**Single layers: calculated band gap and ionisation energy**

We calculated the band gap and ionisation energy of 7 single layers with r2SCAN, using GPAW, and collect the results in the table below. Prior to these calculations, the crystal structures were relaxed with r2SCAN+rVV10.

| crystal | band gap (eV) | ionisation energy (eV) |
|---|---|---|
| Ge4TeSe3 | 1.333 | 4.6 |
| BN | 5.242 | 6.0 |
| HfSnO3 | 3.940 | 5.8 |
| MoTe2 | 1.160 | 5.0 |
| SnPS3 | 1.899 | 5.9 |
| CdI2 | 2.916 | 6.6 |
| PtTeSe | 0.655 | 5.6 |

In general, the band gap increases with the ionisation energy, so that a higher ionisation energy mostly goes along with a larger band gap. For PtTeSe and Ge4TeSe3 the trend is reversed: PtTeSe has the higher ionisation energy of the two (5.6 eV against 4.6 eV), while its band gap is smaller (0.655 eV against 1.333 eV). The 3 crystals that contain tellurium have a mean ionisation energy of 5.1 eV, compared with 6.1 eV for the remaining crystals.